Here you find calculated formation energy and volume per atom for 11 crystals that contain lithium. The method is PET-MAD-S 1.6, and the program is UPET.

| crystal | structure | formation energy (eV/atom) | volume per atom (Å³) |
|---|---|---|---|
| LiCu3 | I4/mmm | -0.025 | 11.547 |
| BaLiH3 | cubic perovskite | -0.613 | 12.689 |
| LiNbNCl | P-6m2 | -1.056 | 13.314 |
| LiAl | Fd-3m | -0.190 | 15.894 |
| Li2MgSn | Heusler | -0.374 | 18.120 |
| LiAgCl2 | Pmmn | -1.353 | 19.403 |
| LiSbS2 | I4_1/amd | -0.770 | 20.249 |
| LiMg2 | R32 | -0.027 | 21.489 |
| LiMgBi | half-Heusler | -0.332 | 22.605 |
| LiAu2Sb2 | I4/mmm | -0.052 | 25.204 |
| LiHgCl3 | cubic perovskite | -0.955 | 28.934 |

In this table, formation energy and volume per atom show no clear relation. The volume per atom spans from 11.547 Å³ for LiCu3 to 28.934 Å³ for LiHgCl3.